For 13 crystals of space group Pmm2, the minimum direct gap and effective electron mass were calculated with PBE using GPAW and are given below. Mean atomic masses follow from the composition and are not outputs of the calculations.

```
crystal     minimum direct gap (eV)  electron mass (mₑ)  mean atomic mass (u)
Zr3HfO8                       4.225                0.85                    48
BaCaHf2O6                     3.866                0.65                    63
SrHf2PbO6                     3.359                1.10                    75
Ca2TiSnO6                     3.233                1.31                    34
Cs2Pb2I3F3                    2.612                3.40                   112
Ba3ZrTi2O9                    2.563                0.76                    50
BaSrTi2O6                     2.297                0.63                    42
CaCdAsBr                      1.478                0.25                    77
MgCd2SnSe4                    1.386                0.32                    85
YTlSeO                        1.375                0.45                    97
MgZn3O4                       1.179                0.20                    36
CdHgPCl                       1.175                0.18                    95
B4P3N                         0.703                0.39                    19
```

At the extremes of minimum direct gap lie Zr3HfO8, with 4.225 eV, and B4P3N, with 0.703 eV. In most cases, the minimum direct gap is larger where the effective electron mass is larger.

Compared with Zr3HfO8, Cs2Pb2I3F3 has a larger effective electron mass, 3.40 mₑ against 0.85 mₑ, and nevertheless a smaller minimum direct gap, 2.612 eV against 4.225 eV. A mean minimum direct gap of 3.817 eV is found for the 3 crystals that contain hafnium, against 1.800 eV for all others.